## Mean nearest-neighbour distance and surface energy of films with (001) faces that contain carbon

For 10 films with (001) faces that contain carbon, the mean nearest-neighbour distance and surface energy were calculated with PET-OMAD-S using UPET. The results are collected in the following table.

| crystal | crystal structure | film | mean nearest-neighbour distance (Å) | surface energy (J/m²) |
|---|---|---|---|---|
| Ti3CN2(001) | Immm | 13.5 Å | 2.0654 | 2.819 |
| Nb2CN(001) | Pmmn | 6.3 Å | 2.1135 | 1.974 |
| W2C(001) | Pbcn | 7.8 Å | 2.0774 | 3.440 |
| MgC2(001) | I4/mmm | 16.9 Å | 1.5652 | 1.062 |
| TaC(001) | rock salt | 8.9 Å | 2.1406 | 1.625 |
| Ta2NbC3(001) | I4/mmm | 20.0 Å | 2.1773 | 1.548 |
| HfC(001) | rock salt | 6.9 Å | 2.2473 | 1.924 |
| ScC(001) | rock salt | 18.5 Å | 2.3045 | 1.377 |
| Hf2TaC3(001) | Immm | 14.5 Å | 2.2071 | 3.374 |
| Hf2NbC3(001) | I4/mmm | 6.8 Å | 2.2041 | 1.841 |

- The mean nearest-neighbour distance ranges from 1.5652 Å for MgC2(001) to 2.3045 Å for ScC(001).
- The mean nearest-neighbour distance and the surface energy do not appear to be related in any systematic way for these crystals.
- With a mean nearest-neighbour distance of 2.2071 Å, Hf2TaC3(001) is nearly matched by Hf2NbC3(001) (2.2041 Å) in this respect, yet the surface energy differs markedly, being 3.374 J/m² for Hf2TaC3(001) and 1.841 J/m² for Hf2NbC3(001).